Mean nearest-neighbour distance and formation energy for a set of crystals that contain rhodium

The table lists the mean nearest-neighbour distance and formation energy of 6 crystals that contain rhodium, calculated with PBE in VASP 6.6.1.

| crystal | structure | mean nearest-neighbour distance (Å) | formation energy (eV/atom) |
|---|---|---|---|
| RhIr5 | Pmm2 | 2.723 | 0.0624 |
| ScRh5 | P6/mmm | 2.648 | -0.1735 |
| Al3CoRh | P3m1 | 2.474 | -0.6230 |
| HfRhGe | P-62m | 2.624 | -0.8629 |
| ZnCdRh4O8 | F-43m | 2.066 | -0.8889 |
| Al3PtRh2 | Cmmm | 2.617 | -1.0307 |

The largest mean nearest-neighbour distance in the table belongs to RhIr5 (2.723 Å), the smallest to ZnCdRh4O8 (2.066 Å). Crystals with a higher formation energy tend to have a larger mean nearest-neighbour distance as well. One counterexample is Al3CoRh, whose formation energy of -0.6230 eV/atom is higher than that of HfRhGe (-0.8629 eV/atom), although its mean nearest-neighbour distance, 2.474 Å, is smaller than the 2.624 Å of HfRhGe.